Table of density of states near the Fermi level and distance to the site's neighbours for point defects in crystals that contain vanadium

The table covers 11 point defects in crystals that contain vanadium. Their density of states near the Fermi level and distance to the site's neighbours were obtained from calculations with PBEsol in Quantum ESPRESSO 7.5.

| crystal | crystal structure | defect | DOS within 0.4 eV of the Fermi level (states/eV per atom) | mean distance to neighbours (Å) |
|---|---|---|---|---|
| VN | NiAs type | 5.56% O | 0.38 | 2.070 |
| V2AlO4 | Imma | Mn-doped, cell of 28 atoms | 0.49 | 2.085 |
| Ti2NbVN4 | Pmmm | 12.5% H | 0.56 | 2.127 |
| Ta2V2CrN5 | P3m1 | 20% C | 0.41 | 2.131 |
| HfVO4 | Cmmm | In-doped, cell of 24 atoms | 0.33 | 2.155 |
| HfTiVN3 | P3m1 | 16.7% O | 0.52 | 2.275 |
| TaNbVN3 | P-6 | 16.7% S | 0.40 | 2.315 |
| V2SbTeS | P2_1/m | 25% Fe | 0.69 | 2.527 |
| VMn | CsCl type | In-doped, cell of 32 atoms | 0.57 | 2.572 |
| TiVBe4 | F-43m | 25% Zr | 0.63 | 2.687 |
| V3Au | Pm-3n | Cd-doped, cell of 32 atoms | 1.38 | 2.718 |

Cd-doped V3Au marks the upper end of the distance to the site's neighbours range with 2.718 Å, and VN with 5.56% O the lower end with 2.070 Å. Across the table, distance to the site's neighbours and density of states near the Fermi level largely rise together. TaNbVN3 with 16.7% S has a larger distance to the site's neighbours than Ti2NbVN4 with 12.5% H, 2.315 Å against 2.127 Å, but a lower density of states near the Fermi level, 0.40 states/eV per atom against 0.56 states/eV per atom. This runs against the trend. A further exception: In-doped HfVO4 has the larger distance to the site's neighbours (2.155 Å against 2.085 Å for Mn-doped V2AlO4), yet its density of states near the Fermi level is lower (0.33 states/eV per atom against 0.49 states/eV per atom). The 5 crystals that contain nitrogen have a mean distance to the site's neighbours of 2.184 Å. For the others, the mean is 2.457 Å.